Calculated band gaps for 19 crystals of space group P3m1 that contain selenium are given in the table. The calculations used HSE06 as implemented in VASP. Structural relaxation was carried out separately, with PBEsol, prior to these calculations. The mean atomic mass is not a result of the calculations. It follows directly from the formula.

| crystal | mean atomic mass (u) | band gap (eV) |
|---|---|---|
| InAuSe2 | 117.4 | 0.000 |
| BeCdTeSe | 82.0 | 2.237 |
| ZnCd3Se4 | 89.8 | 1.711 |
| Ge2SnTe2Se | 99.7 | 0.543 |
| Cd4Te2SeS | 102.0 | 1.048 |
| ZnSnPbSe3 | 104.7 | 0.000 |
| Zn3CdSe4 | 78.1 | 2.022 |
| MgPb3Te2Se2 | 132.4 | 1.141 |
| Hg4TeSe2S | 140.0 | 0.000 |
| Zn2CdSe2S | 72.2 | 2.350 |
| MgSnPbSe3 | 97.9 | 0.516 |
| ZnHgTeSe | 118.1 | 0.663 |
| BeCd3SeS3 | 65.2 | 2.037 |
| Zn2Be2Te2SeS | 64.4 | 1.890 |
| NaAsTeSe | 76.1 | 0.850 |
| Mg2Zn2SeS3 | 44.3 | 3.067 |
| CdPb2SeS2 | 111.7 | 1.155 |
| MgZn3Te2Se2 | 79.2 | 1.746 |
| Pb6Te2SeS3 | 139.5 | 1.325 |

For the 3 crystals that contain tin, the band gap averages 0.353 eV. The remaining crystals average 1.453 eV. There is a general tendency for the mean atomic mass to be lower in crystals whose band gap is larger, with some departures. An exception is Pb6Te2SeS3: its band gap (1.325 eV) is larger than that of MgSnPbSe3 (0.516 eV), yet its mean atomic mass (139.5 u) is higher than that of MgSnPbSe3 (97.9 u).